## Crystals that contain indium: refractive index, Poisson's ratio and static permittivity

Below are refractive index, Poisson's ratio and static permittivity of 10 crystals that contain indium. All values were calculated with PBEsol in VASP 6.6.1.

```json
[
  {"crystal": "Al3InN4", "structure": "Pm", "long-wavelength refractive index": 2.294, "Poisson's ratio": 0.2756, "static relative permittivity": 9.6},
  {"crystal": "ScInSiGeO7", "structure": "P1", "long-wavelength refractive index": 1.925, "Poisson's ratio": 0.3298, "static relative permittivity": 11.2},
  {"crystal": "In2S3", "structure": "Cc", "long-wavelength refractive index": 2.495, "Poisson's ratio": 0.2652, "static relative permittivity": 11.4},
  {"crystal": "YAl2Ga2InN6", "structure": "P1", "long-wavelength refractive index": 2.439, "Poisson's ratio": 0.3027, "static relative permittivity": 11.9},
  {"crystal": "GaInO3", "structure": "R-3", "long-wavelength refractive index": 2.186, "Poisson's ratio": 0.3258, "static relative permittivity": 14.1},
  {"crystal": "Na3YIn2S6", "structure": "C2/m", "long-wavelength refractive index": 2.426, "Poisson's ratio": 0.2540, "static relative permittivity": 15.0},
  {"crystal": "Na2In2SeS3", "structure": "Cm", "long-wavelength refractive index": 2.529, "Poisson's ratio": 0.2498, "static relative permittivity": 15.5},
  {"crystal": "Al2In2SeS3", "structure": "Pm", "long-wavelength refractive index": 3.081, "Poisson's ratio": 0.2232, "static relative permittivity": 15.8},
  {"crystal": "Sc2GaInO6", "structure": "Cm", "long-wavelength refractive index": 2.146, "Poisson's ratio": 0.3115, "static relative permittivity": 16.1},
  {"crystal": "In2SeS", "structure": "Pmn2_1", "long-wavelength refractive index": 3.491, "Poisson's ratio": 0.2484, "static relative permittivity": 21.2}
]
```

A lower Poisson's ratio is mostly found in crystals whose refractive index is higher. The trend fails for In2S3 against Na3YIn2S6. Refractive index: 2.495 and 2.426. Poisson's ratio: 0.2652 and 0.2540. So In2S3 has the higher refractive index, yet its Poisson's ratio is higher. 3 crystals here contain oxygen. Their Poisson's ratio averages 0.3224, against 0.2598 for the others. The Poisson's ratio is highest for ScInSiGeO7, at 0.3298, and lowest for Al2In2SeS3, at 0.2232.

These results say nothing about whether every listed crystal can be made, and some have never existed outside of paper.